# Computed values of surface energy, mean nearest-neighbour distance and work function for films with (110) faces that contain hafnium

My calculations with PBEsol in GPAW gave the surface energy, mean nearest-neighbour distance and work function of the 11 films with (110) faces that contain hafnium shown in the table.

| crystal | crystal structure | film | surface energy (J/m²) | mean nearest-neighbour distance (Å) | work function (eV) |
|---|---|---|---|---|---|
| HfTiN2(110) | P4/mmm | 8.8 Å | 1.580 | 2.1078 | 2.38 |
| ZrHfNbN3(110) | I4mm | 6.7 Å | 1.655 | 2.1604 | 2.57 |
| SrHf5(110) | P2/m | 5.6 Å | 0.980 | 2.8981 | 2.68 |
| Hf(110) | fcc | 4.7 Å | 1.944 | 2.9425 | 3.52 |
| HfTiSi4(110) | F222 | 4.2 Å | 2.118 | 2.4595 | 3.65 |
| HfCu(110) | CsCl type | 4.5 Å | 1.950 | 2.6093 | 3.99 |
| HfCo2Si(110) | P4/mmm | 7.9 Å | 1.816 | 2.4227 | 4.01 |
| HfNiSi(110) | half-Heusler | 10.1 Å | 2.546 | 2.4117 | 4.08 |
| HfOs(110) | CsCl type | 4.6 Å | 2.592 | 2.6566 | 4.40 |
| HfRu(110) | CsCl type | 6.8 Å | 2.585 | 2.7258 | 4.49 |
| HfW(110) | CsCl type | 7.0 Å | 2.387 | 2.7959 | 4.66 |

I found the largest work function for HfW(110), at 4.66 eV, while the smallest belongs to HfTiN2(110), at 2.38 eV. When I compared the surface energy with the work function, a higher surface energy was most of the time linked to a larger work function. For HfTiSi4(110) and HfCo2Si(110), the relation is reversed. The surface energy of HfTiSi4(110) is higher (2.118 J/m² against 1.816 J/m²), but its work function is smaller (3.65 eV against 4.01 eV).